Calculated lattice parameter a, density of states near the Fermi level and density of crystals of space group P3m1 that contain selenium

Listed: lattice parameter a, density of states near the Fermi level and density of 8 crystals of space group P3m1 that contain selenium, computed with optB88-vdW in CP2K. Mean atomic masses are taken from the formulas, not from the calculations.

```
crystal     mean atomic mass (u)  a (Å)  DOS within 0.2 eV of the Fermi level (states/eV per atom)  density (g/cm³)
Pt3Se5S                    112.5  3.759                                                      0.146              8.8
HfMoTeSe3                  106.5  3.553                                                      0.307              7.2
HfTeSe                     128.4  3.888                                                      0.112              7.4
TaMoTe2Se2                 115.0  3.541                                                      0.508              7.7
ZrTeSe                      99.3  3.902                                                      0.169              5.7
TaWTe2Se2                  129.7  3.550                                                      0.507              8.6
ReWTe2Se2                  130.5  3.506                                                      0.707              8.9
PtTeSe                     133.9  3.966                                                      0.328              9.3
```

Of all entries, ReWTe2Se2 has the highest density of states near the Fermi level (0.707 states/eV per atom) and HfTeSe the lowest (0.112 states/eV per atom). A larger lattice parameter a mostly goes with a lower density of states near the Fermi level here. Against this trend, the density of states near the Fermi level of PtTeSe (0.328 states/eV per atom) is higher than that of Pt3Se5S (0.146 states/eV per atom), even though the lattice parameter a of PtTeSe (3.966 Å) is larger than that of Pt3Se5S (3.759 Å).